**The maximum zone-centre phonon frequency without LO shift and volume per atom of crystals that contain silver from calculation**

Below are the maximum zone-centre phonon frequency without LO shift and volume per atom of 7 crystals that contain silver. They were calculated, not measured. The method was revPBE+D3(BJ), and the program was CP2K. The column of mean atomic mass was not calculated. It is derived from each formula.

```
crystal     structure  max. phonon at Γ, no LO shift (cm⁻¹)  volume per atom (Å³)  mean atomic mass (u)
AgIO4           I-42m                                   695                 16.64                 49.79
Ag2O            Pn-3m                                   552                 17.99                 77.25
RbAgO          P4/nmm                                   541                 25.94                 69.78
Ag5PS4I2         Amm2                                   517                 22.96                 79.36
Ba2Ag2CS        P-6m2                                   244                 23.47                 89.08
Ba2Ag2TeC       P-6m2                                   210                 26.78                105.00
InAg3      Cu3Au type                                   177                 17.52                109.61
```

In most pairs of crystals, the one with the higher maximum zone-centre phonon frequency without LO shift has the lower mean atomic mass. Compare Ag2O with RbAgO. Ag2O has the higher maximum zone-centre phonon frequency without LO shift of the two, 552 cm⁻¹ against 541 cm⁻¹. Its mean atomic mass is still higher, 77.25 u against 69.78 u. This pair is an exception. No crystal in the table exceeds the maximum zone-centre phonon frequency without LO shift of AgIO4, which is 695 cm⁻¹. None falls below that of InAg3, which is 177 cm⁻¹.